**Densities of states near the Fermi level of crystals that contain rhenium**

We calculated the densities of states near the Fermi level of 17 crystals that contain rhenium with rev-vdW-DF2. The calculations used Quantum ESPRESSO. The table gives the results. The column for mean atomic mass is derived from the formula rather than calculated. Whether every crystal here can be made is not settled by these calculations. Some are hypothetical.

```json
[
  {"crystal": "ReSnTe2Se2", "structure": "Pm", "DOS within 0.2 eV of the Fermi level (states/eV per atom)": 0.458, "mean atomic mass (u)": 119.7},
  {"crystal": "ReSnS4", "structure": "P2/m", "DOS within 0.2 eV of the Fermi level (states/eV per atom)": 0.617, "mean atomic mass (u)": 72.2},
  {"crystal": "ReMoSe2S2", "structure": "P3m1", "DOS within 0.2 eV of the Fermi level (states/eV per atom)": 0.510, "mean atomic mass (u)": 84.0},
  {"crystal": "TiReSe4", "structure": "P-6m2", "DOS within 0.2 eV of the Fermi level (states/eV per atom)": 0.708, "mean atomic mass (u)": 91.7},
  {"crystal": "ReW2S6", "structure": "Cm", "DOS within 0.2 eV of the Fermi level (states/eV per atom)": 0.492, "mean atomic mass (u)": 82.9},
  {"crystal": "TiReTe4", "structure": "P-6m2", "DOS within 0.2 eV of the Fermi level (states/eV per atom)": 0.712, "mean atomic mass (u)": 124.1},
  {"crystal": "ReSnTe4", "structure": "P3m1", "DOS within 0.2 eV of the Fermi level (states/eV per atom)": 0.884, "mean atomic mass (u)": 135.9},
  {"crystal": "ReWSe2S2", "structure": "P-6m2", "DOS within 0.2 eV of the Fermi level (states/eV per atom)": 0.481, "mean atomic mass (u)": 98.7},
  {"crystal": "NbReTe2Se2", "structure": "P2/m", "DOS within 0.2 eV of the Fermi level (states/eV per atom)": 0.433, "mean atomic mass (u)": 115.4},
  {"crystal": "TiReS4", "structure": "P-6m2", "DOS within 0.2 eV of the Fermi level (states/eV per atom)": 0.706, "mean atomic mass (u)": 60.4},
  {"crystal": "PtReS4", "structure": "P2/m", "DOS within 0.2 eV of the Fermi level (states/eV per atom)": 0.546, "mean atomic mass (u)": 84.9},
  {"crystal": "ReWSe4", "structure": "P-6m2", "DOS within 0.2 eV of the Fermi level (states/eV per atom)": 0.626, "mean atomic mass (u)": 114.3},
  {"crystal": "NbReSe3S", "structure": "P3m1", "DOS within 0.2 eV of the Fermi level (states/eV per atom)": 0.784, "mean atomic mass (u)": 91.3},
  {"crystal": "NbReS4", "structure": "P-6m2", "DOS within 0.2 eV of the Fermi level (states/eV per atom)": 0.760, "mean atomic mass (u)": 67.9},
  {"crystal": "NbReTe4", "structure": "P-6m2", "DOS within 0.2 eV of the Fermi level (states/eV per atom)": 0.820, "mean atomic mass (u)": 131.6},
  {"crystal": "Re2Se3S", "structure": "Cm", "DOS within 0.2 eV of the Fermi level (states/eV per atom)": 0.397, "mean atomic mass (u)": 106.9},
  {"crystal": "ReMoSe3S", "structure": "P3m1", "DOS within 0.2 eV of the Fermi level (states/eV per atom)": 0.499, "mean atomic mass (u)": 91.9}
]
```

The density of states near the Fermi level is highest for ReSnTe4, at 0.884 states/eV per atom, and lowest for Re2Se3S, at 0.397 states/eV per atom. The mean atomic mass does not follow the density of states near the Fermi level in any clear way here. In the series TiReS4 0.706 states/eV per atom, TiReSe4 0.708 states/eV per atom, TiReTe4 0.712 states/eV per atom, one element moves down its group. The density of states near the Fermi level rises at each step. TiReSe4 and TiReS4 nearly match in density of states near the Fermi level: 0.708 states/eV per atom against 0.706 states/eV per atom. In mean atomic mass they do not: 91.7 u against 60.4 u.